Here we compare 18 crystals that contain sodium by their band gap and mean nearest-neighbour distance. All values come from calculations with rSCAN in GPAW.

| crystal | structure | band gap (eV) | mean nearest-neighbour distance (Å) |
|---|---|---|---|
| NaGe3 | Cu3Au type | 0.000 | 3.0049 |
| Na2BrCl | P4/mmm | 5.337 | 2.8885 |
| NaLiS | half-Heusler | 3.666 | 2.6753 |
| Na2Se | antifluorite | 2.570 | 2.9419 |
| Na2O | antifluorite | 2.569 | 2.3832 |
| Na3LiI4 | Pm-3m | 4.437 | 3.1877 |
| NaMoS3 | cubic perovskite | 0.000 | 2.5541 |
| Na2GeS3 | Cmc2_1 | 2.849 | 2.3940 |
| Na2PdC2 | P-3m1 | 0.995 | 1.9473 |
| NaTi2PC | P4mm | 0.000 | 2.2448 |
| Na2TeBr6 | Fm-3m | 2.002 | 2.9315 |
| Na2O | Pn-3m | 1.008 | 2.1654 |
| NaPb3 | Cu3Au type | 0.000 | 3.4644 |
| NaIn3 | Cu3Au type | 0.000 | 3.2856 |
| NaLi7O4 | P-43m | 5.180 | 2.0288 |
| NaI | rock salt | 4.353 | 3.2333 |
| NaLi3I4 | Pm-3m | 4.748 | 3.0806 |
| NaH | rock salt | 4.318 | 2.3972 |

The band gap does not follow the mean nearest-neighbour distance in any clear way here. The mean nearest-neighbour distance ranges from 1.9473 Å for Na2PdC2 to 3.4644 Å for NaPb3.